### Survey of crystals that contain cadmium: minimum direct gap, mean nearest-neighbour distance and formation energy

The table lists the minimum direct gap, mean nearest-neighbour distance and formation energy of 12 crystals that contain cadmium, all calculated with LDA in SIESTA.

```
crystal     structure  minimum direct gap (eV)  mean nearest-neighbour distance (Å)  formation energy (eV/atom)
Cd3Te2Se       P6_3mc                     0.30                                 2.68                      −0.285
Cd2TeSe          P3m1                     0.19                                 2.67                      −0.398
MgCdHgTe3        P3m1                     0.51                                 2.78                      −0.407
BeCd2Se3         P3m1                     1.00                                 2.40                      −0.452
Cd5Hg3SeS7       P3m1                     0.18                                 2.51                      −0.551
CdPbSe2            Cm                     1.09                                 2.86                      −0.553
CdS         NiAs type                     0.72                                 2.70                      −0.607
MgCdTeS           R3m                     0.60                                 2.53                      −0.758
Mg4CdSe2S3        R3m                     2.23                                 2.47                      −1.261
CdGe2SnO7          C2                     1.89                                 1.83                      −1.768
CdSnO3            R32                     0.54                                 2.11                      −1.787
CdSnO3            R-3                     1.11                                 2.09                      −1.826
```

There is a tendency for the minimum direct gap to be smaller in crystals whose formation energy is higher. CdPbSe2 and CdSnO3 (R32) go against the tendency. With −0.553 eV/atom against −1.787 eV/atom, the formation energy of CdPbSe2 is higher, while its minimum direct gap, 1.09 eV, is larger than that of CdSnO3 (R32), 0.54 eV. The trend also fails for Cd3Te2Se relative to Cd5Hg3SeS7. Although its formation energy is higher (−0.285 eV/atom versus −0.551 eV/atom), Cd3Te2Se has a minimum direct gap of 0.30 eV, which is larger than the 0.18 eV of Cd5Hg3SeS7. Cd3Te2Se has the highest formation energy in the table, −0.285 eV/atom, and CdSnO3 (R-3) has the lowest, at −1.826 eV/atom. For the formation energy, the mean is −1.794 eV/atom over the 3 crystals that contain oxygen and −0.586 eV/atom over all others.